8 crystals of two elements with their density and volume per atom, calculated with PBEsol in VASP 6.6.1. Unlike the other columns, mean atomic mass follows directly from the formula.

| crystal | structure | mean atomic mass (u) | density (g/cm³) | volume per atom (Å³) |
|---|---|---|---|---|
| LiF | P3m1 | 12.97 | 2.2 | 9.97 |
| TiC2 | Fddd | 23.96 | 4.7 | 8.44 |
| Ti3Cd | Cu3Au type | 64.00 | 6.2 | 17.11 |
| TiPd | Pmma | 77.14 | 8.5 | 15.08 |
| CsCl | rock salt | 84.18 | 3.4 | 41.01 |
| CsCl | CsCl type | 84.18 | 4.1 | 33.75 |
| MnSn3 | Cu3Au type | 102.77 | 8.2 | 20.71 |
| BBi | wurtzite | 109.89 | 9.0 | 20.21 |

On the whole, the larger the volume per atom, the higher the mean atomic mass. CsCl (rock salt) and BBi go against this. CsCl (rock salt) has the larger volume per atom (41.01 Å³ against 20.21 Å³) but a lower mean atomic mass (84.18 u against 109.89 u).

3 crystals contain titanium. Their mean volume per atom is 13.54 Å³, that of the others 25.13 Å³. CsCl (rock salt) has the largest volume per atom (41.01 Å³), and TiC2 has the smallest volume per atom (8.44 Å³).